# Computed formation energy, Fermi velocity and density of states near the Fermi level for crystals of the CdI2 type

All entries in the table come from PBEsol calculations in SIESTA and give the formation energy, Fermi velocity and density of states near the Fermi level of 13 crystals of the CdI2 type.

| crystal | formation energy (eV/atom) | mean Fermi velocity (×10⁵ m/s) | DOS within 0.2 eV of the Fermi level (states/eV per atom) |
|---|---|---|---|
| Co2Rh | 0.092 | 3.15 | 1.27 |
| TaMo2 | −0.114 | 7.69 | 0.50 |
| Cu2Rh | 0.058 | 3.93 | 0.79 |
| Ag2Au | −0.027 | 13.45 | 0.26 |
| In2Ni | 0.154 | 5.71 | 0.61 |
| MnFe2 | 0.055 | 3.13 | 1.44 |
| RuMo2 | 0.199 | 4.03 | 1.31 |
| WMo2 | −0.001 | 7.70 | 0.55 |
| Co2Pt | 0.021 | 4.16 | 0.81 |
| Ni2Rh | 0.081 | 2.88 | 1.54 |
| Al2Sn | 0.161 | 13.64 | 0.47 |
| Al2Ga | 0.007 | 14.30 | 0.38 |
| BaSi2 | −0.493 | 6.01 | 0.36 |

Ni2Rh has the highest density of states near the Fermi level (1.54 states/eV per atom) and Ag2Au the lowest density of states near the Fermi level (0.26 states/eV per atom). A higher Fermi velocity mostly goes with a lower density of states near the Fermi level, though not in every case. Compared with BaSi2, WMo2 has a higher Fermi velocity (7.70 ×10⁵ m/s versus 6.01 ×10⁵ m/s) and yet a higher density of states near the Fermi level (0.55 states/eV per atom versus 0.36 states/eV per atom).